**Results for crystals of space group F-43m that contain oxygen: band gap, lattice parameter a, density of states near the Fermi level and formation energy**

The band gap, lattice parameter a, density of states near the Fermi level and formation energy of 9 crystals of space group F-43m that contain oxygen are listed below. They were computed with VASP 6.6.1, using r2SCAN.

| crystal | band gap (eV) | a (Å) | DOS within 0.2 eV of the Fermi level (states/eV per atom) | formation energy (eV/atom) |
|---|---|---|---|---|
| NaCaNbBiO6 | 0.000 | 8.267 | 0.164 | −2.21 |
| NaSrNbBiO6 | 0.000 | 8.306 | 0.166 | −2.29 |
| KSrNbBiO6 | 0.000 | 8.348 | 0.170 | −2.35 |
| BaNaNbBiO6 | 0.000 | 8.370 | 0.171 | −2.33 |
| KSrTaNbO6 | 0.000 | 8.033 | 0.174 | −3.07 |
| SrMgZrVO6 | 0.000 | 7.903 | 0.284 | −2.94 |
| SrCaZrVO6 | 0.000 | 7.941 | 0.322 | −3.27 |
| BaSrZrVO6 | 0.000 | 8.062 | 0.345 | −3.31 |
| KSrNbPO6 | 0.000 | 7.578 | 0.413 | −2.50 |

In most cases, a higher density of states near the Fermi level goes with a smaller lattice parameter a. Compare BaNaNbBiO6 with NaCaNbBiO6. The density of states near the Fermi level is higher for BaNaNbBiO6 (0.171 states/eV per atom) than for NaCaNbBiO6 (0.164 states/eV per atom). Still, the lattice parameter a of BaNaNbBiO6 is larger, at 8.370 Å against 8.267 Å. If only the 4 crystals that contain bismuth are counted, the mean lattice parameter a is 8.323 Å. The other crystals give a mean of 7.903 Å. The lattice parameter a is largest for BaNaNbBiO6, with 8.370 Å. It is smallest for KSrNbPO6, with 7.578 Å.